Below are the linear thermal expansion coefficient at 300 K and Poisson's ratio for 6 elemental crystals. All values were calculated with PBEsol using Quantum ESPRESSO 7.5.

```
crystal	linear thermal expansion at 300 K (×10⁻⁶/K)	Poisson's ratio
Cu (P6_3/mmc)	13.8	0.344
Re (fcc)	6.4	0.289
Ge (P4_32_12)	6.7	0.185
Ge (P4_2/mnm)	5.8	0.247
Mg (hcp)	23.0	0.274
Te (P3_121)	15.2	0.233
```

Comparing the Poisson's ratio with the linear thermal expansion coefficient at 300 K does not reveal any clear pattern here. At the top of the range of linear thermal expansion coefficient at 300 K is Mg with 23.0 ×10⁻⁶/K. At the bottom is Ge (P4_2/mnm) with 5.8 ×10⁻⁶/K.